Table of elastic constant C44 and elastic constant C13 for crystals that contain oxygen

We calculated elastic constant C44 and elastic constant C13 for 6 crystals that contain oxygen. The method was SevenNet-0. The program was SevenNet. The results are listed below. The column of mean atomic mass comes from the chemical formula alone.

\begin{tabular}{lrrr}
\hline
crystal & C44 (GPa) & C13 (GPa) & mean atomic mass (u) \\
\hline
K2ZnS2O6 (R-3m) & 14.73 & 22.76 & 27.6 \\
TiFe2BiO6 (R3) & 30.08 & 73.66 & 46.5 \\
SrCeO3 (P3m1) & 41.55 & 56.78 & 55.1 \\
Ba2CoNiO5 (P4/mmm) & 48.00 & 88.98 & 52.5 \\
SrRuO3 (P4/mbm) & 56.11 & 128.33 & 47.3 \\
LuScAl2O6 (P4/mmm) & 74.42 & 126.64 & 37.0 \\
\hline
\end{tabular}

The elastic constant C44 ranges from 14.73 GPa for K2ZnS2O6 to 74.42 GPa for LuScAl2O6. Crystals with a higher elastic constant C13 mostly have a higher elastic constant C44 as well. TiFe2BiO6 and SrCeO3 run against this tendency. The elastic constant C13 of TiFe2BiO6 is higher, at 73.66 GPa against 56.78 GPa. Yet its elastic constant C44 is lower, at 30.08 GPa against 41.55 GPa.